Calculated values for films that contain gold, mean nearest-neighbour distance and net spin moment per atom

For 10 films that contain gold we calculated the mean nearest-neighbour distance and net spin moment per atom with PBE, using Quantum ESPRESSO. The results are collected in the table below.

\begin{tabular}{lrrrr}
\hline
crystal & crystal structure & film & mean nearest-neighbour distance (Å) & net moment per atom (μB) \\
\hline
CrAu4(110) & I4/m & 4.6 Å & 2.7587 & 0.825 \\
Fe2CuAuP2(001) & – & 8 Å, P at the surface & 2.6961 & 1.130 \\
Mg2MnAu(0001) & – & 8 Å, Mn at the surface & 2.7133 & 1.060 \\
ScMnAu4(010) & C2/m & 5.4 Å & 2.7711 & 0.788 \\
Ni3AuPt(100) & – & 8 Å, Au at the surface & 2.5492 & 0.521 \\
TiAu3(100) & I4/mmm & 6.4 Å & 2.7914 & 0.003 \\
ZrMnInAu(110) & P4mm & 9.8 Å & 2.7647 & 0.712 \\
MnAlAu2(110) & Heusler & 4.5 Å & 2.7322 & 1.148 \\
Ni2Au(100) & C2/m & 19.6 Å & 2.5551 & 0.387 \\
Fe2CuAuBi2(001) & – & 8 Å, Bi at the surface & 2.6975 & 0.905 \\
\hline
\end{tabular}

Of the crystals listed, TiAu3(100) has the largest mean nearest-neighbour distance (2.7914 Å) and Ni3AuPt(100) has the smallest mean nearest-neighbour distance (2.5492 Å). Knowing the net spin moment per atom of a crystal in this set does not tell you much about its mean nearest-neighbour distance.